We calculated mean nearest-neighbour distance, formation energy and density for 14 crystals that contain titanium. The method was r2SCAN and the program was the unnamed code. The results are collected in the table below.

| crystal | structure | mean nearest-neighbour distance (Å) | formation energy (eV/atom) | density (g/cm³) |
|---|---|---|---|---|
| SrTi2PbO6 | Pmm2 | 2.0177 | −3.00 | 6.53 |
| La3Ti2N3O4 | I-4m2 | 2.1473 | −2.78 | 6.42 |
| TiGeO4 | Pmmm | 1.9080 | −2.55 | 5.16 |
| TiAl2BiO6 | R32 | 1.9465 | −2.55 | 6.70 |
| Ti3CuAgP6TeO24 | R3 | 1.6264 | −2.33 | 3.60 |
| TiGeO3 | cubic perovskite | 2.0864 | −2.10 | 4.89 |
| TiVGe | P4/nmm | 2.5724 | −0.64 | 6.35 |
| Ti2CrPt | Heusler | 2.6593 | −0.52 | 9.83 |
| TiPd7 | Fm-3m | 2.7600 | −0.33 | 11.07 |
| TiNb5Ru7W | Amm2 | 2.6308 | −0.25 | 10.71 |
| TiMo | P2_1/m | 2.6539 | −0.09 | 7.49 |
| TiGe2 | P6/mmm | 2.6419 | −0.03 | 6.54 |
| Ti3Cu7Mo3 | R3m | 2.5054 | 0.06 | 8.34 |
| TiMoSi | I4_1md | 2.4241 | 0.18 | 5.88 |

The mean nearest-neighbour distance and the density tend to move together. A crystal with a larger mean nearest-neighbour distance usually has a higher density as well. The tendency does not hold everywhere. Take TiVGe and TiAl2BiO6. The mean nearest-neighbour distance of TiVGe is 2.5724 Å and that of TiAl2BiO6 is 1.9465 Å, so TiVGe has the larger mean nearest-neighbour distance. Even so, the density of TiVGe is lower than that of TiAl2BiO6, 6.35 g/cm³ compared with 6.70 g/cm³. Compare TiNb5Ru7W with TiMo. With a mean nearest-neighbour distance of 2.6308 Å and 2.6539 Å, the two are close. With a density of 10.71 g/cm³ and 7.49 g/cm³, they are not.